Crystals that contain phosphorus compared by density and mean nearest-neighbour distance

Collected below are 12 crystals that contain phosphorus and their density and mean nearest-neighbour distance, each value the result of a PBEsol calculation in VASP 6.6.1.

```
crystal	structure	density (g/cm³)	mean nearest-neighbour distance (Å)
Sc2AlP3	P-6m2	3.26	2.60
W3P2N	P-62c	13.33	2.36
Al2In5Sb2P5	R3m	4.62	2.51
B4BiAsP2	Pmm2	5.82	2.04
BaFe2AsP	I4mm	6.49	2.43
Ba3SbP	Pmm2	4.06	3.24
CsTi2P2	I4/mmm	3.79	2.70
Ga3SbAs3P	Pm	5.36	2.44
Al3Ga2InP6	Cm	3.42	2.37
Li2PbBiP	P4mm	6.44	2.66
GaIn2P3	P-3m1	5.71	2.64
YMg2PO2	I4/mmm	3.78	2.21
```

As for density and mean nearest-neighbour distance, the table gives no sign that one tracks the other. Although B4BiAsP2 and GaIn2P3 share nearly the same density (5.82 g/cm³ and 5.71 g/cm³), they differ clearly in mean nearest-neighbour distance, with 2.04 Å and 2.64 Å. Ba3SbP tops the list for mean nearest-neighbour distance with 3.24 Å, while B4BiAsP2 comes last with 2.04 Å.